## Calculated lattice parameter c and elastic constant C13 for crystals of the WC type

The table lists the lattice parameter c and elastic constant C13 of 9 crystals of the WC type, as calculated with SevenNet-l3i5 in SevenNet 0.13.0.

| crystal | c (Å) | C13 (GPa) |
|---|---|---|
| MoN | 2.85 | 258.76 |
| CoPt | 4.31 | 149.30 |
| CuRh | 4.25 | 127.71 |
| CoRh | 4.13 | 123.38 |
| CoCu | 4.21 | 116.94 |
| AgMo | 4.96 | 94.35 |
| CoAg | 4.58 | 71.08 |
| LiPd | 4.18 | 37.76 |
| TiN | 2.74 | 35.76 |

A lattice parameter c of 4.96 Å is calculated for AgMo, the largest value in the table. The smallest, 2.74 Å, belongs to TiN. No clear relation between the elastic constant C13 and the lattice parameter c is seen in this table.